The table below lists the band gap, shear modulus and elastic constant C13 of 10 crystals of space group P4/nmm. All values were calculated with PBE in GPAW.

| crystal | band gap (eV) | shear modulus (GPa) | C13 (GPa) |
|---|---|---|---|
| WMoSi4 | 0.00 | 183 | 91 |
| ZrSiS | 0.00 | 87 | 77 |
| MoSiAs | 0.00 | 83 | 108 |
| WSiAs | 0.00 | 80 | 123 |
| MnWAs | 0.00 | 38 | 172 |
| LiScCoH5 | 0.21 | 37 | 18 |
| ZrSiTe | 0.00 | 36 | 21 |
| BaZnAsF | 0.27 | 23 | 33 |
| SrAgSeCl | 1.07 | 16 | 28 |
| CsLiCl2 | 5.07 | 7 | 6 |

The elastic constant C13 ranged from 6 GPa for CsLiCl2 to 172 GPa for MnWAs. Crystals with a higher elastic constant C13 generally had a smaller band gap. A comparison of BaZnAsF and ZrSiTe gave a contrary result: BaZnAsF had a higher elastic constant C13 (33 GPa, against 21 GPa for ZrSiTe), but its band gap was larger (0.27 eV, against 0.00 eV). The tendency was also broken by SrAgSeCl, whose elastic constant C13 of 28 GPa was higher than the 18 GPa of LiScCoH5, even though its band gap was larger, at 1.07 eV compared with 0.21 eV for LiScCoH5. The 3 crystals that contain tungsten had a mean elastic constant C13 of 129 GPa, against 42 GPa for the others.